## Calculated bulk modulus, shear modulus, Poisson's ratio and volume per atom for crystals of space group P4_2/mnm that contain oxygen

Each row is one of 8 crystals of space group P4_2/mnm that contain oxygen. The columns give bulk modulus, shear modulus, Poisson's ratio and volume per atom. Every value was calculated with SevenNet-0, using SevenNet 0.13.0.

```
crystal,bulk modulus (GPa),shear modulus (GPa),Poisson's ratio,volume per atom (Å³)
Li3AgO3,65.90,30.9,0.297,11.09
MgO,102.18,36.0,0.342,12.83
SnO2,167.80,77.4,0.300,12.60
CaTa2O6,171.66,70.3,0.320,12.95
ZrO2,181.08,77.8,0.312,13.35
GeO2,195.79,115.2,0.254,9.75
TiO2,205.36,92.8,0.304,10.70
SiO2,310.16,207.7,0.226,8.03
```

No crystal here exceeds SiO2 in bulk modulus, at 310.16 GPa. None falls below Li3AgO3, at 65.90 GPa. Sorting by shear modulus roughly sorts by bulk modulus too. The crystals with a higher shear modulus mostly show a higher bulk modulus. The trend fails for SnO2 and CaTa2O6. By shear modulus, SnO2 is ahead: 77.4 GPa against 70.3 GPa. By bulk modulus, the result is lower for SnO2: 167.80 GPa against 171.66 GPa.